We report calculated Debye temperature, Young's modulus and formation energy for 10 crystals that contain thorium. Calculations used PET-MAD-S 1.6 in UPET.

```
crystal             elastic Debye temperature (K)  Young's modulus (GPa)  formation energy (eV/atom)
ThY3 (Cu3Au type)                          177.31                  47.31                      0.0414
ThSc3 (Cu3Au type)                         212.52                  55.12                      0.0180
Th3Al2 (P4/mbm)                            169.12                  56.32                     -0.3174
Th2Al (I4/mcm)                             174.31                  64.08                     -0.3260
ThZn2 (P6/mmm)                             230.18                  88.92                     -0.3686
ThBi (NiAs type)                           161.17                  67.50                     -0.7097
Th3Al2GaRh3 (Amm2)                         240.21                 105.29                     -0.9774
ThSc3As4 (Pm-3m)                           365.35                 147.83                     -1.5085
Th3YN4 (Pm-3m)                             363.59                 211.43                     -1.8136
Th2BrN2Cl (P2_1/m)                         270.49                 101.72                     -2.3884
```

Among the listed crystals, formation energy is highest for ThY3 (0.0414 eV/atom) and lowest for Th2BrN2Cl (-2.3884 eV/atom). Crystals with a higher Young's modulus tend to have a lower formation energy. Compared with Th2BrN2Cl, ThSc3As4 has a higher Young's modulus (147.83 GPa against 101.72 GPa), while its formation energy is higher (-1.5085 eV/atom against -2.3884 eV/atom).